### The work function and density of states near the Fermi level of films that contain carbon

Listed are 14 films that contain carbon with their work function and density of states near the Fermi level, each calculated with r2SCAN in VASP. The geometries come from an earlier relaxation with PBEsol.

| crystal | crystal structure | film | work function (eV) | DOS within 0.2 eV of the Fermi level (states/eV per atom) |
|---|---|---|---|---|
| TaNb2CN2(010) | Imm2 | 4.4 Å | 3.092 | 0.32 |
| Zr2HfCN2(10-10) | P-3m1 | 5.6 Å | 3.554 | 0.50 |
| Ta2C(11-20) | – | 8 Å, Ta at the surface | 3.556 | 0.57 |
| Hf4NbC5(110) | I4/mmm | 9.1 Å | 3.753 | 0.19 |
| Hf3Ta2W5C5(11-20) | – | 8 Å, Ta at the surface | 3.816 | 0.51 |
| TiNbC2(11-20) | R-3m | 6.2 Å | 3.880 | 0.52 |
| HfTiC2(110) | P4/mmm | 6.7 Å | 4.032 | 0.19 |
| ZrTiC2(010) | Pmmn | 6.8 Å | 4.039 | 0.16 |
| VC(001) | rock salt | 6.2 Å | 4.062 | 0.55 |
| Ta5NbC6(100) | C2/m | 14.2 Å | 4.064 | 0.35 |
| Ge4SnC(11-20) | P3m1 | 5.8 Å | 4.367 | 0.19 |
| Ge3C(11-20) | P-6m2 | 3.6 Å | 4.846 | 0.28 |
| MoCS(010) | Cmc2_1 | 15.1 Å | 4.848 | 0.46 |
| Si2Ge3C(010) | Cm | 5.4 Å | 5.054 | 0.35 |

The density of states near the Fermi level of Ta2C(11-20), 0.57 states/eV per atom, is the highest in the table, and that of ZrTiC2(010), 0.16 states/eV per atom, is the lowest. No clear relation between density of states near the Fermi level and work function emerges from the table.